**Crystals of two elements: elastic constant C11 and elastic constant C12**

Below you will find 9 crystals of two elements. Their elastic constant C11 and elastic constant C12 were computed with SevenNet-l3i5 in SevenNet. The mean atomic mass does not come out of the calculations but follows from the chemical formula.

```
crystal             C11 (GPa)  mean atomic mass (u)  C12 (GPa)
ZrPb3 (I4/mmm)          76.28                 178.2      80.14
WAs2 (I4/mcm)          239.50                 111.2     141.85
CdPd (CsCl type)        96.78                 109.4     111.11
K3Bi (Fm-3m)            13.35                  81.6      11.69
Co7Ru (P4/mmm)         207.87                  64.2     121.18
NbP (I4_1md)           325.86                  61.9     173.18
NbV3 (P4/mmm)          230.60                  61.4     164.95
FeCo3 (Cu3Au type)     253.25                  58.2     192.64
Si7Ge5 (P3m1)          140.64                  46.6      55.45
```

Crystals with a higher elastic constant C11 tend to have a higher elastic constant C12 as well, though not in every case. An example that breaks the pattern: WAs2 (elastic constant C11 239.50 GPa, elastic constant C12 141.85 GPa) and NbV3 (elastic constant C11 230.60 GPa, elastic constant C12 164.95 GPa). Although the elastic constant C11 of WAs2 is higher, its elastic constant C12 is lower. The elastic constant C11 ranges from 13.35 GPa for K3Bi up to 325.86 GPa for NbP.